The table lists the density, mean nearest-neighbour distance and formation energy of 12 crystals of space group Pmm2 that contain phosphorus, calculated with PET-MAD-S 1.6+D3(BJ) in UPET.

```
crystal,density (g/cm³),mean nearest-neighbour distance (Å),formation energy (eV/atom)
AlB7P4N4,2.4,1.5898,-0.486
B8AsPN6,2.6,1.5140,-0.445
GaB7P4N4,2.7,1.5898,-0.403
InB7P4N4,3.0,1.5998,-0.372
Al4As3P,3.4,2.4088,-0.624
Al6Sb2As3P,3.8,2.4899,-0.460
Al3InSbAsP2,3.9,2.4486,-0.448
AlGaIn2P4,4.1,2.4120,-0.468
AlIn3SbAsP2,4.9,2.5159,-0.346
In4SbAsP2,5.3,2.6025,-0.293
Ga6Sb2As3P,5.3,2.4785,-0.350
Ga3In3Sb2As2P2,5.3,2.5101,-0.292
```

For AlB7P4N4 2.4 g/cm³, GaB7P4N4 2.7 g/cm³, InB7P4N4 3.0 g/cm³, the density grows with each step down the group of the exchanged element. For most pairs of crystals in the table, the one with the larger mean nearest-neighbour distance also has the higher density. Compared with AlGaIn2P4, Al6Sb2As3P has a larger mean nearest-neighbour distance (2.4899 Å against 2.4120 Å) and nevertheless a lower density (3.8 g/cm³ against 4.1 g/cm³). The mean density is 2.7 g/cm³ over the 4 entries that contain boron and 4.5 g/cm³ over all other entries.